Crystals that contain platinum and their Poisson's ratio and volume per atom

The table lists the Poisson's ratio and volume per atom of 6 crystals that contain platinum, calculated with PW91 in SIESTA 5.4.2.

<table>
<tr><th>crystal</th><th>Poisson's ratio</th><th>volume per atom (Å³)</th></tr>
<tr><td>Ga2Pt (antifluorite)</td><td>0.41</td><td>18.306</td></tr>
<tr><td>Pt3Pb (Cu3Au type)</td><td>0.38</td><td>17.870</td></tr>
<tr><td>ZnPt3 (Cu3Au type)</td><td>0.36</td><td>15.192</td></tr>
<tr><td>Cu3Pt (Cu3Au type)</td><td>0.36</td><td>12.938</td></tr>
<tr><td>Ti2Pt2SiGe (P-4m2)</td><td>0.34</td><td>17.590</td></tr>
<tr><td>LiPt3 (Cu3Au type)</td><td>0.31</td><td>14.606</td></tr>
</table>

In most cases, the crystals with the larger volume per atom also have the higher Poisson's ratio. A departure from this pattern appears for Ti2Pt2SiGe and Cu3Pt. The volume per atom is larger for Ti2Pt2SiGe (17.590 Å³) than for Cu3Pt (12.938 Å³), yet the Poisson's ratio is lower for Ti2Pt2SiGe (0.34) than for Cu3Pt (0.36). The largest volume per atom in the table belongs to Ga2Pt, at 18.306 Å³, and the smallest volume per atom to Cu3Pt, at 12.938 Å³.